Calculations with PBE+D4 in VASP 6.6.1 give the density and volume per atom for the 6 crystals with the cubic perovskite structure in the table below. We include the mean atomic mass for reference. It comes from the chemical formula, not from the calculations.

```
crystal  density (g/cm³)  volume per atom (Å³)  mean atomic mass (u)
KMgF3               3.07                  13.0                  24.1
RbCdF3              4.72                  17.9                  51.0
KTaO3               6.88                  12.9                  53.6
BaZrO3              6.13                  15.0                  55.3
CsPbCl3             4.06                  36.5                  89.3
CsSnI3              4.48                  46.9                 126.5
```

If we compare two crystals, the one with the larger volume per atom will in most cases also have the higher mean atomic mass. KMgF3 and KTaO3 go against this. Although KMgF3 has the larger volume per atom of the two (13.0 Å³ and 12.9 Å³), its mean atomic mass of 24.1 u is lower than the 53.6 u of KTaO3. The volume per atom is largest for CsSnI3, at 46.9 Å³, and smallest for KTaO3, at 12.9 Å³.